For 11 crystals that contain nitrogen, the minimum direct gaps shown below come from calculations with HSE06, run in the unnamed code. These values rest on structures that had already been relaxed with a different method, r2SCAN+rVV10. The column for mean atomic mass is the exception here: it is read off the formula, not computed.

```json
[
  {"crystal": "BN (wurtzite)", "minimum direct gap (eV)": 9.963, "mean atomic mass (u)": 12},
  {"crystal": "BN (P6_3/mmc)", "minimum direct gap (eV)": 6.016, "mean atomic mass (u)": 12},
  {"crystal": "BN (Fmm2)", "minimum direct gap (eV)": 5.921, "mean atomic mass (u)": 12},
  {"crystal": "BN (P-6m2)", "minimum direct gap (eV)": 5.861, "mean atomic mass (u)": 12},
  {"crystal": "NaCNO (Cm)", "minimum direct gap (eV)": 6.219, "mean atomic mass (u)": 16},
  {"crystal": "AlBN2 (P-3m1)", "minimum direct gap (eV)": 3.370, "mean atomic mass (u)": 16},
  {"crystal": "Al3B5P2N6 (P3m1)", "minimum direct gap (eV)": 0.553, "mean atomic mass (u)": 18},
  {"crystal": "GaB2PN2 (Amm2)", "minimum direct gap (eV)": 1.680, "mean atomic mass (u)": 25},
  {"crystal": "Ga3B5P2N6 (P3m1)", "minimum direct gap (eV)": 0.380, "mean atomic mass (u)": 26},
  {"crystal": "CuCNO (Cm)", "minimum direct gap (eV)": 4.370, "mean atomic mass (u)": 26},
  {"crystal": "In2IN (P-6m2)", "minimum direct gap (eV)": 0.760, "mean atomic mass (u)": 93}
]
```

Looking at minimum direct gap alone, BN (wurtzite) leads with 9.963 eV, and Ga3B5P2N6 trails with 0.380 eV. Where the minimum direct gap is larger, the mean atomic mass is mostly lower. NaCNO and BN (P-6m2) go against this tendency. NaCNO has the larger minimum direct gap (6.219 eV against 5.861 eV), yet its mean atomic mass is higher than that of BN (P-6m2): 16 u compared with 12 u. The 3 crystals that contain phosphorus have a mean minimum direct gap of 0.871 eV, the others one of 5.310 eV.